**Results for films with (11-20) faces: ionisation energy, band gap and electron affinity**

We calculated the ionisation energy, band gap and electron affinity of 15 films with (11-20) faces with LDA as implemented in VASP 6.6.1, and the values are collected in the table. All crystal structures had been relaxed with PBE before these calculations.

```
crystal           crystal structure                     film  ionisation energy (eV)  band gap (eV)  electron affinity (eV)
HgCdSe2(11-20)                 P3m1                    8.8 Å                    5.88          0.957                   4.923
ZnSiN2(11-20)                  P3m1                    7.7 Å                    5.56          1.051                   4.510
Mg2Sn2As3(11-20)                R3m                    8.1 Å                    4.71          0.384                   4.321
GaInSbAs(11-20)                P3m1                    8.7 Å                    5.09          0.829                   4.256
Ge3Sn(11-20)                    R3m          8.5 Å, H-capped                    4.63          0.551                   4.075
MgCdTe2(11-20)                  R3m                    9.3 Å                    5.78          1.728                   4.051
GaAlN2(11-20)                  P3m1                    6.3 Å                    6.15          2.108                   4.040
Si3Sn(11-20)                    R3m         12.2 Å, H-capped                    4.66          0.816                   3.842
GePb3C2(11-20)                 P3m1                    6.0 Å                    4.00          0.185                   3.811
Al2CS(11-20)                   P3m1                    6.9 Å                    5.13          1.450                   3.680
CaMg2BiAs(11-20)                  –  10 Å, As at the surface                    4.12          0.590                   3.532
GeSn3(11-20)                   P3m1          4.5 Å, H-capped                    5.46          2.086                   3.372
HfSiC2(11-20)                   R3m                    6.6 Å                    4.08          0.723                   3.357
ScAlO3(11-20)                   R3c                   10.2 Å                    7.04          3.789                   3.248
SiGe(11-20)                    P3m1          4.0 Å, H-capped                    5.16          2.039                   3.117
```

A tendency was seen for the band gap to be larger in crystals with a higher ionisation energy. An exception was HgCdSe2(11-20), whose ionisation energy of 5.88 eV exceeded the 5.16 eV of SiGe(11-20), while its band gap of 0.957 eV was smaller than the 2.039 eV of SiGe(11-20).

Mg2Sn2As3(11-20) and HfSiC2(11-20) were also an exception: Mg2Sn2As3(11-20) had the higher ionisation energy (4.71 eV against 4.08 eV), yet its band gap was smaller than that of HfSiC2(11-20) (0.384 eV against 0.723 eV). The band gap was largest for ScAlO3(11-20) (3.789 eV) and smallest for GePb3C2(11-20) (0.185 eV). The 3 crystals that contain aluminium had a mean band gap of 2.449 eV, compared with 0.995 eV for the remainder.